# Density of states near the Fermi level and formation energy calculated for crystals that contain sulfur

For 10 crystals that contain sulfur, the density of states near the Fermi level and formation energy are given in the following table. The values were obtained from calculations with r2SCAN in GPAW. The column of mean atomic mass was not produced by the calculations. It is simply worked out from the formula.

```
crystal	structure	DOS within 0.2 eV of the Fermi level (states/eV per atom)	formation energy (eV/atom)	mean atomic mass (u)
Hf2SeS	Imm2	0.06	-1.51	117
Ti2CS	P6_3/mmc	0.26	-1.46	35
TiPdTe2S2	P2/m	0.41	-0.64	79
NbMoS4	Cmmm	0.66	-0.84	53
MoPbS4	Cmmm	0.43	-0.27	72
Zn2Cd2TeS3	Pmmm	0.12	-0.49	72
Mg3Cu2P2S	P4/mmm	0.43	-0.66	37
ScSb2S4I	P4/mmm	0.21	-0.70	68
In2GeS4	I-4m2	0.12	-0.49	62
Li6CS	P-6m2	0.09	-0.34	11
```

Of all crystals in the table, NbMoS4 has the highest density of states near the Fermi level, 0.66 states/eV per atom, while Hf2SeS has the lowest density of states near the Fermi level, 0.06 states/eV per atom. The density of states near the Fermi level does not follow the mean atomic mass in any clear way for the crystals listed here.